## Comparison of substitution energy and distance to the site's neighbours across mercury-doped crystals

This page collects the substitution energy and distance to the site's neighbours of 11 mercury-doped crystals, as calculated with MACE-MPA-0 in MACE 0.3.16.

```
crystal       crystal structure                      defect  substitution energy (eV)  mean distance to neighbours (Å)
Mg2Al5                   I4/mmm  Hg-doped, cell of 35 atoms                       0.1                           3.0072
AgInTe2                    R-3m  Hg-doped, cell of 28 atoms                       0.7                           3.1253
BeAuSb                   P6_3mc  Hg-doped, cell of 24 atoms                       0.9                           2.7525
GaIn2SbAs2                 P3m1  Hg-doped, cell of 36 atoms                       0.4                           2.7718
GaInCu2Se4                  I-4  Hg-doped, cell of 32 atoms                       1.1                           2.6780
GaAlN2                   Pmc2_1  Hg-doped, cell of 32 atoms                       4.7                           2.2285
ScGaCu2O4                 P-3m1  Hg-doped, cell of 32 atoms                       4.3                           2.3439
AlIn3O6                      R3  Hg-doped, cell of 40 atoms                       3.5                           2.4263
In2AsN                      R3m  Hg-doped, cell of 28 atoms                       1.3                           2.5201
AlGaIn2Sb3As                 Cm  Hg-doped, cell of 32 atoms                       0.5                           2.7744
MgAl2S4                    Pnma  Hg-doped, cell of 28 atoms                       3.5                           2.5042
```

Of all the entries, Hg-doped GaAlN2 comes out with the highest substitution energy (4.7 eV) and Hg-doped Mg2Al5 with the lowest substitution energy (0.1 eV). The substitution energy and the distance to the site's neighbours run roughly against each other in this table, in that a higher substitution energy usually comes with a smaller distance to the site's neighbours. Comparing Hg-doped AgInTe2 and Hg-doped GaIn2SbAs2 shows an exception. The substitution energy is higher for Hg-doped AgInTe2 (0.7 eV) than for Hg-doped GaIn2SbAs2 (0.4 eV). The distance to the site's neighbours, however, is larger for Hg-doped AgInTe2 (3.1253 Å) than for Hg-doped GaIn2SbAs2 (2.7718 Å). The 3 crystals that contain antimony have a mean substitution energy of 0.6 eV, compared with 2.4 eV for the rest.